Calculated electron affinity and ionisation energy of sheets that contain sulfur

The table lists the electron affinity and ionisation energy of 10 sheets that contain sulfur, calculated with r2SCAN+rVV10 in VASP. The structures had been relaxed with PBE+D3(BJ) before these calculations.

| crystal | form | electron affinity (eV) | ionisation energy (eV) |
|---|---|---|---|
| HfTiSe2S2 | 2 layers | 5.564 | 5.7 |
| Sn2SeS3 | 3 layers | 5.283 | 6.7 |
| PtS2 | 2 layers | 4.853 | 5.8 |
| InS | turned 180°, S over In | 4.547 | 6.4 |
| GaInSeS | 2 layers | 4.519 | 6.2 |
| MoS2 | turned 180°, S over Mo | 4.302 | 5.6 |
| Al2SeS | 3 layers | 4.116 | 5.9 |
| WS2 | turned 180°, S over W | 3.977 | 5.5 |
| As2S3 | 2 layers | 3.975 | 6.0 |
| GaS | 4 layers | 3.908 | 5.9 |

The values of ionisation energy scatter without a clear dependence on electron affinity. The mean electron affinity is 4.870 eV among the 4 crystals that contain selenium and 4.260 eV among the rest. HfTiSe2S2 has the largest electron affinity (5.564 eV) and GaS the smallest electron affinity (3.908 eV).